Computed work function and net spin moment per atom for films that contain manganese

Listed here are 7 films that contain manganese together with their work function and net spin moment per atom, which were computed with vdW-DF2 using SIESTA 5.4.2. The crystal structures used here had been relaxed beforehand with PBEsol.

\begin{tabular}{lrrrr}
\hline
crystal & crystal structure & film & work function (eV) & net moment per atom (μB) \\
\hline
NbMnIr2(101) & – & 9 Å, Mn at the surface & 4.342 & 0.8 \\
MnNi(110) & CsCl type & 8.1 Å & 4.391 & 2.1 \\
Mn2CoPd(110) & P4/mmm & 4.1 Å & 4.606 & 2.3 \\
MnFe2NiPt2(110) & P4/mmm & 7.6 Å & 4.670 & 1.9 \\
MnCo2Si(110) & Heusler & 7.9 Å & 4.679 & 1.1 \\
MnSb(10-10) & NiAs type & 6.9 Å & 4.747 & 1.6 \\
Mn2SeS(11-20) & P3m1 & 6.0 Å & 5.179 & 2.2 \\
\hline
\end{tabular}

Of all the crystals in the table, Mn2SeS(11-20) shows the largest work function (5.179 eV) and NbMnIr2(101) the smallest (4.342 eV). Within this set, knowing the work function of a crystal says little about its net spin moment per atom. Similar work functions, 4.670 eV for MnFe2NiPt2(110) and 4.679 eV for MnCo2Si(110), go here with distinctly different net spin moments per atom, 1.9 μB and 1.1 μB.